For 11 crystals of space group P1, the density and volume per atom were calculated with PBE using VASP, and the results are collected in the table below.

```json
[
  {"crystal": "TiSnS4", "density (g/cm³)": 3.29, "volume per atom (Å³)": 24.84},
  {"crystal": "TiSi16", "density (g/cm³)": 2.58, "volume per atom (Å³)": 18.84},
  {"crystal": "Na16H", "density (g/cm³)": 1.01, "volume per atom (Å³)": 35.62},
  {"crystal": "In4O5", "density (g/cm³)": 6.89, "volume per atom (Å³)": 14.43},
  {"crystal": "Cd5O2", "density (g/cm³)": 7.80, "volume per atom (Å³)": 18.07},
  {"crystal": "GeCl3", "density (g/cm³)": 1.96, "volume per atom (Å³)": 37.96},
  {"crystal": "Sn3PbS4", "density (g/cm³)": 5.54, "volume per atom (Å³)": 25.92},
  {"crystal": "CuI", "density (g/cm³)": 4.44, "volume per atom (Å³)": 35.58},
  {"crystal": "CuO", "density (g/cm³)": 6.91, "volume per atom (Å³)": 9.56},
  {"crystal": "In2S", "density (g/cm³)": 5.13, "volume per atom (Å³)": 28.22},
  {"crystal": "Si5P13", "density (g/cm³)": 2.60, "volume per atom (Å³)": 19.31}
]
```

The largest volume per atom in the table belongs to GeCl3, at 37.96 Å³, while the smallest is that of CuO, at 9.56 Å³. Crystals with a larger volume per atom tend to have a lower density, although the relation is not strict. In2S departs from this tendency: its volume per atom is larger than that of TiSi16 (28.22 Å³ against 18.84 Å³), yet its density is higher (5.13 g/cm³ against 2.58 g/cm³). The atoms of In2S have a mean mass of 87.2 u, compared with 29.2 u for TiSi16. This alone explains why In2S is the denser of the two despite its larger volume per atom, since density is obtained by dividing the mean atomic mass by the volume per atom.